For 10 crystals that contain silicon, we calculated the density, mean nearest-neighbour distance and formation energy. The calculations used MACE-MPA-0 and were carried out in MACE. No calculation was needed for the mean atomic mass. The chemical formula fixes it.

```
crystal            mean atomic mass (u)  density (g/cm³)  mean nearest-neighbour distance (Å)  formation energy (eV/atom)
Si2GeO6 (C2/c)                     25.0              3.7                                1.656                       −2.50
SiGeO4 (P-42_1m)                   27.5              5.1                                1.800                       −2.27
Si2AsP3O14 (P1)                    22.4              3.7                                1.588                       −2.20
SnSiO4 (P4_122)                    35.1              2.6                                1.718                       −2.11
SiC2O6 (C222)                      16.5              2.7                                1.410                       −1.50
Hf2Si2GeSnN8 (Pm)                  51.2              6.2                                1.853                       −0.79
CoNi3Si3Ge (Imm2)                  49.0              6.8                                2.357                       −0.38
IrRuSiGe (P4mm)                    98.5             12.0                                2.551                       −0.32
TiNbVMoSi4 (Pmm2)                  50.0              5.7                                2.554                       −0.31
VNiSi4 (R-3m)                      37.0              4.3                                2.365                       −0.24
```

- Of all the crystals here, VNiSi4 has the highest formation energy, at −0.24 eV/atom. Si2GeO6 has the lowest, at −2.50 eV/atom.
- There is a clear tendency here. The mean nearest-neighbour distance is usually larger when the formation energy is higher.
- SiC2O6 and SiGeO4 go against this tendency. SiC2O6 has the higher formation energy, −1.50 eV/atom against −2.27 eV/atom. Yet its mean nearest-neighbour distance is smaller, 1.410 Å against 1.800 Å.
- On average, the formation energy is −2.12 eV/atom for the 5 crystals that contain oxygen. For the rest, it is −0.41 eV/atom.